**Computed band gaps for a set of crystals with the rutile structure**

This entry collects band gaps for 6 crystals with the rutile structure. The values come from PBEsol calculations carried out in GPAW with local orbitals. No calculation is needed for the mean atomic mass, which is determined by the formula.

<table>
<tr><th>crystal</th><th>band gap (eV)</th><th>mean atomic mass (u)</th></tr>
<tr><td>SiO2</td><td>5.11</td><td>20.0</td></tr>
<tr><td>SnO2</td><td>0.69</td><td>50.2</td></tr>
<tr><td>SiSe2</td><td>0.00</td><td>62.0</td></tr>
<tr><td>HfO2</td><td>3.76</td><td>70.2</td></tr>
<tr><td>SnSe2</td><td>0.00</td><td>92.2</td></tr>
<tr><td>HfSe2</td><td>0.00</td><td>112.1</td></tr>
</table>

The mean atomic mass and the band gap tend to move in opposite directions across the table. HfO2 and SnO2 run against this trend. The band gap of HfO2 is larger (3.76 eV versus 0.69 eV), while its mean atomic mass is higher (70.2 u versus 50.2 u).

With PBEsol, calculated band gaps typically fall short of the measured ones.